We look at the density and effective electron mass of 14 crystals of space group Cm that contain oxygen. The numbers are calculated, not measured. The method is PBEsol, and the program is VASP 6.6.1.

```
crystal         density (g/cm³)  electron mass (mₑ)
ScTaNbAlO8                5.154                1.15
Ta2BiPSe4O4               6.673                0.54
YSc2InO6                  4.982                0.53
La4SeS3O4                 5.728                0.51
Y2HfGeO7                  5.473                0.47
HfGa4Si2GeO14             5.330                0.36
Al2Ga2SiO8                4.434                0.36
Mg3ScAl3In2O12            4.431                0.35
ZnAl4CdO8                 4.785                0.34
TaIn2SbO8                 7.115                0.28
Mg2GeSe2O2                3.696                0.27
MgZn2O3                   4.740                0.22
Ga3InO6                   5.986                0.21
ZnSnO2                    5.608                0.20
```

Of all crystals in the table, TaIn2SbO8 has the highest density, at 7.115 g/cm³. The lowest density belongs to Mg2GeSe2O2, at 3.696 g/cm³. The effective electron mass does not follow the density in any clear way. Neither rises nor falls with the other. Consider the 3 crystals that contain tantalum. Their density averages 6.314 g/cm³. For all other crystals, the average is 5.018 g/cm³.